# Computed change in volume per atom, maximum gap near the Fermi level and distance to the site's neighbours of selected point defects in crystals that contain zinc

This table collects calculated change in volume per atom, maximum gap near the Fermi level and distance to the site's neighbours for 11 point defects in crystals that contain zinc. The calculations were carried out in the unnamed code with r2SCAN+SOC.

```
crystal     crystal structure                      defect  change in volume (%)  max. gap near the Fermi level (eV)  mean distance to neighbours (Å)
ZnSnO3                    R-3                    7.14% Ta                  0.57                                 2.2                           2.0058
ZnS                    P6_3mc  Be-doped, cell of 32 atoms                 -1.77                                 2.9                           2.1710
Cu2ZnSnS4                 I-4  Hf-doped, cell of 40 atoms                  2.32                                 0.4                           2.4054
ZnGeAs2                 I-42d  Te-doped, cell of 32 atoms                  2.76                                 0.4                           2.6787
Cu2ZnSnSe4              I-42m  Ga-doped, cell of 40 atoms                  2.00                                 0.3                           2.4469
ZnO                  wurtzite  Se-doped, cell of 36 atoms                  2.52                                 1.0                           2.2537
ZnGeP2                  I-42d  Ga-doped, cell of 40 atoms                  0.30                                 1.4                           2.3699
Zn2GeSnN4                  Pc  Ga-doped, cell of 32 atoms                  0.22                                 1.2                           1.9353
ZnGeO3                    R3c  Ga-doped, cell of 40 atoms                  0.87                                 2.6                           1.9840
ZnTe              zinc blende                    12.5% Cd                  2.82                                 1.3                           2.7774
Zn2Si2As3P                 C2  Te-doped, cell of 32 atoms                  2.61                                 1.3                           2.6252
```

Crystals whose change in volume per atom is larger mostly turn out to have a larger distance to the site's neighbours as well. Se-doped ZnO and Ga-doped Cu2ZnSnSe4 are a case where the tendency fails, since Se-doped ZnO has the larger change in volume per atom (2.52 % compared with 2.00 %) but a distance to the site's neighbours that is smaller (2.2537 Å compared with 2.4469 Å).

Another case that does not fit is Ga-doped ZnGeO3 against Be-doped ZnS. Although Ga-doped ZnGeO3 has the larger change in volume per atom, at 0.87 % rather than -1.77 %, its distance to the site's neighbours of 1.9840 Å is smaller than the 2.1710 Å calculated for Be-doped ZnS. ZnTe with 12.5% Cd comes out with the largest change in volume per atom in the table, 2.82 %, whilst Be-doped ZnS has the smallest change in volume per atom, -1.77 %.